## Table of minimum direct gaps for crystals that contain iodine

The minimum direct gaps of 13 crystals that contain iodine are listed below. They were computed with VASP, using HSE03. These calculations start from structures relaxed with PBEsol. The column with the mean atomic mass is not a computed result. It is derived from the formula.

| crystal | mean atomic mass (u) | minimum direct gap (eV) |
|---|---|---|
| GaI3O9 (P6_3) | 46 | 4.294 |
| AlI3O9 (P6_3) | 42 | 4.367 |
| Tl4PbI6 (Pbam) | 162 | 2.625 |
| Cd2AsI (R3m) | 107 | 0.356 |
| InI3O9 (P6_3) | 49 | 4.347 |
| LiI (wurtzite) | 67 | 5.261 |
| Mg2AsI (R3m) | 63 | 1.291 |
| Tl3IBr2 (P-6m2) | 150 | 2.151 |
| In4PbI6 (Pbam) | 130 | 2.040 |
| K4PbI6 (Pbam) | 102 | 3.728 |
| Cs2YAgI6 (Fm-3m) | 122 | 3.620 |
| Na6ICl5 (Cmmm) | 37 | 5.567 |
| ScI3O9 (P6_3) | 44 | 4.525 |

The minimum direct gap ranges from 0.356 eV for Cd2AsI to 5.567 eV for Na6ICl5. In most cases, a higher mean atomic mass goes with a smaller minimum direct gap. Tl4PbI6 does not fit the pattern when set beside Cd2AsI. Its mean atomic mass is higher (162 u against 107 u). Its minimum direct gap is larger (2.625 eV against 0.356 eV). Cs2YAgI6 and Mg2AsI also depart from the trend. With 122 u, Cs2YAgI6 has a higher mean atomic mass than Mg2AsI, which has 63 u. The minimum direct gap of Cs2YAgI6 (3.620 eV) is still larger than the minimum direct gap of Mg2AsI (1.291 eV). The minimum direct gap averages 4.383 eV over the 4 crystals that contain oxygen. Over the rest it averages 2.960 eV.